Computed bulk modulus, mean nearest-neighbour distance, maximum zone-centre phonon frequency without LO shift and shear modulus across crystals of space group C2/m

None of the values below were measured. The bulk modulus, mean nearest-neighbour distance, maximum zone-centre phonon frequency without LO shift and shear modulus of these 10 crystals of space group C2/m were calculated with MACE-MPA-0 in MACE 0.3.16.

| crystal | bulk modulus (GPa) | mean nearest-neighbour distance (Å) | max. phonon at Γ, no LO shift (cm⁻¹) | shear modulus (GPa) |
|---|---|---|---|---|
| Cs2NaCuO2 | 14.70 | 2.23 | 607.88 | 5.5 |
| Ge3PbTe2Se2 | 36.86 | 2.88 | 156.88 | 22.4 |
| VMoSn2S8 | 37.03 | 2.44 | 306.93 | 22.4 |
| NaScSn2O6 | 58.15 | 2.04 | 709.40 | 38.9 |
| LiLa3Au2O6 | 82.16 | 2.08 | 597.07 | 26.6 |
| Ba2ZrRuO6 | 129.33 | 2.20 | 632.55 | 59.3 |
| Al2CuB6 | 188.94 | 1.91 | 621.57 | 49.8 |
| CuRu | 194.42 | 2.51 | 195.64 | 72.9 |
| Zr4Ti3N7 | 250.80 | 2.18 | 517.49 | 127.2 |
| WMo3 | 324.70 | 2.73 | 244.07 | 122.2 |

Looking at shear modulus alone, Zr4Ti3N7 leads with 127.2 GPa, and Cs2NaCuO2 trails with 5.5 GPa. By and large, the higher the bulk modulus, the higher the shear modulus. The tendency has exceptions, among them LiLa3Au2O6 and NaScSn2O6. Although the bulk modulus of LiLa3Au2O6 is higher, at 82.16 GPa against 58.15 GPa, its shear modulus is lower: 26.6 GPa against 38.9 GPa. Among the 4 crystals that contain oxygen, the mean shear modulus is 32.6 GPa. For all the others it is 69.5 GPa. Some of these crystals exist only on paper, and calculations of this kind cannot show which of them can be made.